Listed below are 9 crystals with the hcp structure together with their lattice parameter c, density and volume per atom. These quantities were computed with MEAM, and the calculations were run in LAMMPS 22 Jul 2025.

| crystal | c (Å) | density (g/cm³) | volume per atom (Å³) |
|---|---|---|---|
| Cu | 4.19 | 8.938 | 11.806 |
| Pd | 4.53 | 11.995 | 14.732 |
| Pt | 4.56 | 21.526 | 15.049 |
| Ag | 4.71 | 10.598 | 16.901 |
| Ti | 4.69 | 4.514 | 17.608 |
| Li | 5.08 | 0.542 | 21.258 |
| Zr | 5.13 | 6.539 | 23.165 |
| Mg | 5.20 | 1.742 | 23.174 |
| Pb | 5.73 | 11.341 | 30.337 |

The values of the volume per atom span the interval between 11.806 Å³, found for Cu, and 30.337 Å³, found for Pb. Crystals with a larger volume per atom generally have a larger lattice parameter c as well, although the relation is not strict. One deviation concerns Ti and Ag. The volume per atom is larger for Ti, at 17.608 Å³ against 16.901 Å³, but the lattice parameter c of Ti, 4.69 Å, is smaller than that of Ag, 4.71 Å.